## Density, band gap and lattice parameter a of crystals of space group P3m1 that contain silver

We calculated the density, band gap and lattice parameter a of 6 crystals of space group P3m1 that contain silver with rev-vdW-DF2, using CP2K 2026.2. The results are collected in the table. The mean atomic mass in the table was taken from the formula, not calculated.

| crystal | mean atomic mass (u) | density (g/cm³) | band gap (eV) | a (Å) |
|---|---|---|---|---|
| Ag2PbPI | 116 | 7.0 | 0.71 | 4.40 |
| Ag2PbSbI | 134 | 7.2 | 0.43 | 4.66 |
| Ag2PbAsI | 125 | 7.2 | 0.53 | 4.50 |
| Ag2PbBiI | 152 | 7.8 | 0.27 | 4.72 |
| CuAgSnBi | 125 | 8.8 | 0.00 | 4.44 |
| InCuAg2 | 99 | 9.1 | 0.00 | 3.03 |

The density and the band gap mostly moved in opposite directions: where the density was higher, the band gap was usually smaller. In the series Ag2PbPI 0.71 eV, Ag2PbAsI 0.53 eV, Ag2PbSbI 0.43 eV, Ag2PbBiI 0.27 eV, where one element moved down its group, the band gap decreased at every step.